Below, 6 crystals of four elements are compared by their mean nearest-neighbour distance, effective electron mass and effective hole mass. Every entry is a calculated result, obtained with LDA+U in VASP.

| crystal | structure | mean nearest-neighbour distance (Å) | electron mass (mₑ) | hole mass (mₑ) |
|---|---|---|---|---|
| ScVPb2O6 | Amm2 | 1.95 | 1.64 | 0.488 |
| HfCdMoO6 | P312 | 1.97 | 1.28 | 1.024 |
| ScPb2SbO6 | Amm2 | 2.06 | 0.51 | 0.592 |
| Cu2WSe2S2 | Fmm2 | 2.27 | 0.94 | 0.610 |
| Al2CuAsSe2 | I-4m2 | 2.39 | 0.16 | 0.301 |
| Al2CuAsTe2 | I-4m2 | 2.49 | 0.21 | 0.242 |

- The mean nearest-neighbour distance ranges from 1.95 Å for ScVPb2O6 to 2.49 Å for Al2CuAsTe2.
- Crystals with a larger effective electron mass tend to have a smaller mean nearest-neighbour distance.
- Cu2WSe2S2 and ScPb2SbO6 run against this tendency. Cu2WSe2S2 has the larger effective electron mass (0.94 mₑ against 0.51 mₑ), yet its mean nearest-neighbour distance is larger (2.27 Å against 2.06 Å).

Whether each of these crystals can actually be made is not shown by such calculations. Some are known only on paper.